Crystals of space group C2 that contain sulfur and their volume per atom, effective hole mass and density

Listed here are 17 crystals of space group C2 that contain sulfur with their volume per atom, effective hole mass and density, each obtained from an r2SCAN calculation in VASP 6.6.1.

```
crystal       volume per atom (Å³)  hole mass (mₑ)  density (g/cm³)
Cs3RbGa4S8                   30.88             2.1             3.43
CsRb3Ga4S8                   29.57             1.8             3.25
SiS2                         25.92             1.5             1.97
NaAl2Ag3B2S8                 18.89             1.4             3.73
Lu2Y2S5O                     22.40             1.1             5.22
Si4Se7S                      25.92             1.0             3.72
K2Hg3Ge2S8                   26.59             0.9             4.50
ScAlCdTe2S2                  30.05             0.8             3.98
TiSn3Se2S6                   23.77             0.6             4.39
Sn4Se7S                      32.03             0.5             4.58
AlGaCu2Se2S2                 20.03             0.5             4.62
CaAgAuSiS4                   22.37             0.5             4.65
CuAg5As2S8                   21.75             0.4             4.82
MgCu2GeSe2S2                 20.84             0.4             4.44
In2CdSe2S2                   27.78             0.4             4.82
Zr2HfTiS4O4                  18.16             0.4             4.58
Zn4Hg2Te4SeS                 28.14             0.2             6.31
```

Looking across the table, density tends to fall as effective hole mass rises, although the trend is not strict. Against this trend, Lu2Y2S5O has a larger effective hole mass than MgCu2GeSe2S2 (1.1 mₑ and 0.4 mₑ), but its density of 5.22 g/cm³ is higher than the 4.44 g/cm³ of MgCu2GeSe2S2. Ranked by effective hole mass, Cs3RbGa4S8 stands at the top with 2.1 mₑ and Zn4Hg2Te4SeS at the bottom with 0.2 mₑ.